Calculated values of density and mean nearest-neighbour distance for 9 crystals that contain sodium follow. All runs used PET-MAD-S 1.6 in UPET 0.3.1.

\begin{tabular}{lrr}
\hline
crystal & density (g/cm³) & mean nearest-neighbour distance (Å) \\
\hline
Na2CdCl4 (Pbam) & 3.03 & 2.6806 \\
Na4BrCl3 (Pm-3m) & 2.50 & 2.8484 \\
Na2PS3 (C2/m) & 2.12 & 2.3084 \\
Na2Mg2CS (P4mm) & 2.10 & 2.4623 \\
Na2Au2TeSe (P4mm) & 7.57 & 2.9524 \\
Na3Li3As2 (P3m1) & 2.41 & 2.7423 \\
NaYTeSe (R3m) & 4.65 & 2.9843 \\
Rb5NaSe3 (P-62m) & 3.12 & 3.1542 \\
BaNa4S2Br2 (P4/mmm) & 2.65 & 2.8264 \\
\hline
\end{tabular}

Crystals with a higher density mostly have a larger mean nearest-neighbour distance. Na2CdCl4 runs against this: its density is higher than that of Na4BrCl3 (3.03 g/cm³ against 2.50 g/cm³), but its mean nearest-neighbour distance is smaller (2.6806 Å against 2.8484 Å). The largest mean nearest-neighbour distance belongs to Rb5NaSe3, the smallest to Na2PS3.